### Calculated formation energy and band gap of crystals that contain gallium

The table lists the formation energy and band gap of 15 crystals that contain gallium, calculated with PBEsol in Quantum ESPRESSO 7.5. Only the mean atomic mass is taken from the formula. The calculations do not supply it.

| crystal | structure | formation energy (eV/atom) | band gap (eV) | mean atomic mass (u) |
|---|---|---|---|---|
| GaBiSbP | Pmm2 | 0.101 | 0.00 | 107.9 |
| AlGaSbP3 | P3m1 | -0.107 | 0.00 | 51.9 |
| GaIn5N6 | Cm | -0.111 | 0.00 | 60.7 |
| Ga2In4Sb3As3 | C2 | -0.144 | 0.00 | 99.1 |
| GaIn2AsP2 | Cc | -0.249 | 0.57 | 72.7 |
| AlGa2In2As5 | Imm2 | -0.272 | 0.18 | 77.1 |
| Ga2AsP | Ima2 | -0.350 | 0.99 | 61.3 |
| AlGaPN | R3m | -0.518 | 0.00 | 35.4 |
| ScGaIn2N4 | Pm | -0.567 | 0.95 | 50.0 |
| Sc2Ga3InN6 | P-3m1 | -0.736 | 1.41 | 41.5 |
| Sc3Ga4InN8 | P1 | -0.912 | 2.13 | 40.0 |
| ScAl2GaInN5 | Cm | -1.016 | 2.06 | 35.3 |
| GaBiO3 | cubic perovskite | -1.417 | 1.29 | 65.3 |
| GaInO3 | R32 | -1.729 | 1.64 | 46.5 |
| AlGa3Pb2O8 | P1 | -1.891 | 3.55 | 55.6 |

Where the formation energy is higher, the band gap tends to be smaller. An exception: GaIn2AsP2 has a higher formation energy than AlGaPN (-0.249 eV/atom against -0.518 eV/atom), and still its band gap of 0.57 eV is larger than that of AlGaPN, 0.00 eV. At 0.101 eV/atom, the formation energy of GaBiSbP is the highest. At -1.891 eV/atom, that of AlGa3Pb2O8 is the lowest. Averaged over the 3 crystals that contain oxygen, the formation energy is -1.679 eV/atom, against -0.407 eV/atom for the others.